# Product of resistivity and mean free path, density of states near the Fermi level and mean nearest-neighbour distance: crystals of two elements

We calculated the product of resistivity and mean free path, density of states near the Fermi level and mean nearest-neighbour distance of 11 crystals of two elements with PBE, using SIESTA. The table collects the results. Unlike the other columns, the mean atomic mass is taken from the formula alone.

```
crystal    structure  resistivity × mean free path (×10⁻¹⁶ Ω m²)  DOS within 0.2 eV of the Fermi level (states/eV per atom)  mean atomic mass (u)  mean nearest-neighbour distance (Å)
FeN      zinc blende                                         7.2                                                      0.667                 34.93                               1.8308
Y2C             R-3m                                        18.6                                                      0.926                 63.27                               2.4825
BaSi            Cmcm                                        53.1                                                      0.317                 82.71                               2.9701
ZnAu       CsCl type                                         8.4                                                      0.217                131.18                               2.7280
ScSb       rock salt                                        42.0                                                      0.178                 83.36                               2.9480
LiMg       CsCl type                                         9.8                                                      0.415                 15.62                               2.9708
ScS        rock salt                                         8.6                                                      0.535                 38.51                               2.6121
YAs        rock salt                                        65.6                                                      0.110                 81.91                               2.9134
AlNi       CsCl type                                         7.4                                                      0.428                 42.84                               2.5087
Li3In2          R-3m                                        17.1                                                      0.217                 50.09                               2.8715
SrSi            Cmcm                                        33.8                                                      0.378                 57.85                               2.8859
```

The product of resistivity and mean free path ranges from 7.2 ×10⁻¹⁶ Ω m² for FeN up to 65.6 ×10⁻¹⁶ Ω m² for YAs. Crystals with a larger product of resistivity and mean free path mostly have a larger mean nearest-neighbour distance too. Y2C and ZnAu go against this. Y2C has the larger product of resistivity and mean free path, 18.6 ×10⁻¹⁶ Ω m² to 8.4 ×10⁻¹⁶ Ω m², while its mean nearest-neighbour distance of 2.4825 Å is smaller than the 2.7280 Å of ZnAu.